# Ionisation energy and band gap of films that contain tellurium

The table holds 14 films that contain tellurium with their ionisation energy and band gap, all calculated with HSE06@PBE using GPAW. Before these runs, the structures were relaxed with PBEsol.

| crystal | crystal structure | film | ionisation energy (eV) | band gap (eV) |
|---|---|---|---|---|
| Zn2TeSe(100) | Pmn2_1 | 8.3 Å | 6.11 | 3.0 |
| Zn2TeS(11-20) | P3m1 | 4.0 Å | 6.51 | 3.9 |
| YAgTe2(100) | P-42_1m | 6.9 Å | 5.79 | 2.1 |
| TeSe5(100) | C2 | 15.8 Å | 5.84 | 0.9 |
| ZnBe2CdTe3Se(010) | Cm | 4.1 Å | 6.07 | 3.4 |
| MgZn2Te3(11-20) | P3m1 | 6.5 Å | 5.84 | 2.5 |
| Pb3TeSe2(010) | P2_1/m | 4.4 Å | 5.11 | 1.9 |
| Mg5Zn5Te4Se6(11-20) | – | 10 Å, Te at the surface | 6.31 | 3.1 |
| RbAuTe(001) | Pmma | 21.6 Å | 3.83 | 1.4 |
| GeSnTe2(010) | Cm | 6.4 Å | 4.65 | 0.6 |
| Ge2SnTe3(010) | Cm | 6.4 Å | 4.78 | 0.9 |
| Cd3Te2Se(100) | Imm2 | 6.8 Å | 5.80 | 2.2 |
| HgTe(10-10) | P3_121 | 6.5 Å | 5.12 | 1.0 |
| Cd3TeSeS(010) | Cm | 8.7 Å | 6.16 | 2.3 |

The ionisation energy runs from 3.83 eV for RbAuTe(001) up to 6.51 eV for Zn2TeS(11-20). Where the band gap is larger, the ionisation energy is usually higher too. The rule is not strict. I note Pb3TeSe2(010) as an exception. Against TeSe5(100), it has the larger band gap (1.9 eV against 0.9 eV), while its ionisation energy is lower (5.11 eV against 5.84 eV). The 5 crystals that contain zinc have a mean ionisation energy of 6.17 eV, the others one of 5.23 eV.